# Calculated mean nearest-neighbour distance and Fermi velocity of crystals of space group R3m

Consider the 13 crystals of space group R3m in the table below, whose mean nearest-neighbour distance and Fermi velocity have been obtained from r2SCAN calculations run in the unnamed plane-wave code.

\begin{tabular}{lrr}
\hline
crystal & mean nearest-neighbour distance (Å) & mean Fermi velocity (×10⁵ m/s) \\
\hline
TiWC & 2.105 & 2.60 \\
ZrMoSiN & 2.289 & 3.15 \\
HfMoC & 2.163 & 3.31 \\
WMoGe & 2.668 & 3.76 \\
CdGeSbP & 2.552 & 3.88 \\
ZrNbC & 2.221 & 4.07 \\
TiVCN & 2.083 & 4.34 \\
TiWGeC & 2.262 & 4.37 \\
BSbN2 & 1.729 & 5.14 \\
TaWC & 2.139 & 5.36 \\
TiNbCN & 2.160 & 6.46 \\
TiTaCN & 2.161 & 6.75 \\
GaAgSn & 2.803 & 10.73 \\
\hline
\end{tabular}

The Fermi velocity ranges from 2.60 ×10⁵ m/s for TiWC up to 10.73 ×10⁵ m/s for GaAgSn. Sorting the crystals by Fermi velocity leaves the mean nearest-neighbour distance scattered, so within this table the two are not clearly related. Among the crystals, 3 contain molybdenum. Their mean Fermi velocity is 3.41 ×10⁵ m/s, against 5.37 ×10⁵ m/s for the others.